For 6 crystals that contain oxygen we calculated the static permittivity, electronic permittivity and density with r2SCAN, using the unnamed plane-wave code, and the results are collected in the table below.

| crystal | static relative permittivity | electronic relative permittivity | density (g/cm³) |
|---|---|---|---|
| YScNb2O8 (I-4) | 26.36 | 4.8 | 5.324 |
| Hf3SnO8 (I-42m) | 93.30 | 4.7 | 9.651 |
| ThZrTiO6 (Cm) | 42.51 | 4.6 | 6.235 |
| YNbO4 (I4_1/a) | 18.62 | 4.4 | 5.502 |
| MgGa2O4 (R3m) | 10.04 | 3.6 | 5.276 |
| RbReO4 (I4_1/a) | 4.84 | 2.6 | 4.948 |

Hf3SnO8 stands out with the highest density, 9.651 g/cm³, whereas the lowest value, 4.948 g/cm³, is found for RbReO4. There is a general tendency for the static permittivity to be higher where the density is higher. YNbO4 and YScNb2O8 run against this tendency. Although the density of YNbO4 is higher, 5.502 g/cm³ as against 5.324 g/cm³, its static permittivity (18.62) is lower than that of YScNb2O8 (26.36).